### Results for crystals that contain silicon: density and mean nearest-neighbour distance

Using CP2K at the PBE level, we calculated the density and mean nearest-neighbour distance of 12 crystals that contain silicon. The table summarizes the results. The column of mean atomic mass is derived from the formula alone.

```
crystal        structure  density (g/cm³)  mean atomic mass (u)  mean nearest-neighbour distance (Å)
SnSiO4              Imm2             2.72                  35.1                               1.7071
ScGaSi2O7             C2             3.81                  25.7                               1.7141
SiGe5N8            F-43m             5.92                  35.9                               1.9086
Mg4ZrSiO8           C2/m             3.64                  24.6                               1.9222
NbSiC2              P3m1             4.87                  36.3                               1.9706
HfSiC2             P-4m2             7.33                  57.6                               1.9978
Ti4Ni4PtSi2Ge         Pm             7.47                  62.5                               2.4282
PdIrSiGe              Pm            10.61                  99.8                               2.4607
Pd2Si             I4/mmm             8.44                  80.3                               2.4891
HfTi7Si7Ge            Pm             5.26                  48.9                               2.5142
Ti2NbMoSi8          C222             4.97                  42.4                               2.5335
TaW2SiGe5             Cm            11.12                 104.4                               2.6994
```

At the extremes of mean nearest-neighbour distance lie TaW2SiGe5, with 2.6994 Å, and SnSiO4, with 1.7071 Å. A larger mean nearest-neighbour distance mostly goes with a higher mean atomic mass.

The trend does not hold for Ti2NbMoSi8 and Ti4Ni4PtSi2Ge. Although the mean nearest-neighbour distance of Ti2NbMoSi8 is larger (2.5335 Å versus 2.4282 Å), its mean atomic mass, 42.4 u, is lower than that of Ti4Ni4PtSi2Ge, 62.5 u. With similar mean nearest-neighbour distances of 2.4282 Å and 2.4607 Å, Ti4Ni4PtSi2Ge and PdIrSiGe still differ markedly in mean atomic mass: 62.5 u against 99.8 u.